### The mean nearest-neighbour distance, density of states near the Fermi level and formation energy of crystals that contain aluminium from calculations

For 11 crystals that contain aluminium, we compute the mean nearest-neighbour distance, density of states near the Fermi level and formation energy with PBE, using VASP, and collect the results in the table below.

```
crystal             mean nearest-neighbour distance (Å)  DOS within 0.2 eV of the Fermi level (states/eV per atom)  formation energy (eV/atom)
MgAl4 (R-3m)                                      2.870                                                        0.4                        0.02
AlSb (I-4m2)                                      2.850                                                        0.4                        0.08
Al3Cu (Cu3Au type)                                2.778                                                        0.4                       -0.05
AlAgPtRu (F-43m)                                  2.700                                                        0.9                       -0.14
Al5Cu2Ag2Rh (Cm)                                  2.543                                                        0.3                       -0.28
Mn2AlSb (P2_1)                                    2.535                                                        0.5                       -0.02
Al5Cu4Ag (C2/m)                                   2.506                                                        0.2                       -0.17
Al4CoNi2Cu (Pmmm)                                 2.499                                                        0.5                       -0.53
AlMoN (P4/nmm)                                    2.318                                                        0.4                       -0.14
Ti2AlC (P6_3/mmc)                                 2.305                                                        0.3                       -0.75
AlGaSbN (Cm)                                      2.124                                                        0.2                       -0.29
```

At 0.08 eV/atom, the formation energy of AlSb is the highest formation energy in the table. The lowest formation energy belongs to Ti2AlC, with -0.75 eV/atom. The formation energy and the mean nearest-neighbour distance mostly rise together: a higher formation energy usually comes with a larger mean nearest-neighbour distance. Compared with Al5Cu2Ag2Rh, AlMoN goes against the trend. It has a higher formation energy, -0.14 eV/atom instead of -0.28 eV/atom, and still its mean nearest-neighbour distance of 2.318 Å is smaller than the 2.543 Å of Al5Cu2Ag2Rh.